Crystals of space group P3m1: calculated lattice parameter a, density and elastic constant C33

The table lists the lattice parameter a, density and elastic constant C33 of 8 crystals of space group P3m1. All values were calculated with revPBE in SIESTA.

\begin{tabular}{lrrr}
\hline
crystal & a (Å) & density (g/cm³) & C33 (GPa) \\
\hline
Al3P2N & 3.660 & 2.482 & 217 \\
Al3As2P & 4.028 & 3.136 & 143 \\
YAlN2 & 3.505 & 4.067 & 205 \\
ZnSiN2 & 3.091 & 4.598 & 342 \\
MgCd3Se4 & 4.428 & 4.607 & 66 \\
MgCd3Te4 & 4.737 & 4.822 & 48 \\
GaInSb2 & 4.593 & 5.136 & 82 \\
Pb2SeS & 4.283 & 7.180 & 41 \\
\hline
\end{tabular}

The elastic constant C33 ranges from 41 GPa for Pb2SeS to 342 GPa for ZnSiN2. The elastic constant C33 and the lattice parameter a tend to move in opposite directions. Where the elastic constant C33 is higher, the lattice parameter a is mostly smaller. Compare GaInSb2 with Pb2SeS. The elastic constant C33 is higher for GaInSb2 (82 GPa) than for Pb2SeS (41 GPa). Still, the lattice parameter a of GaInSb2 is larger, at 4.593 Å against 4.283 Å.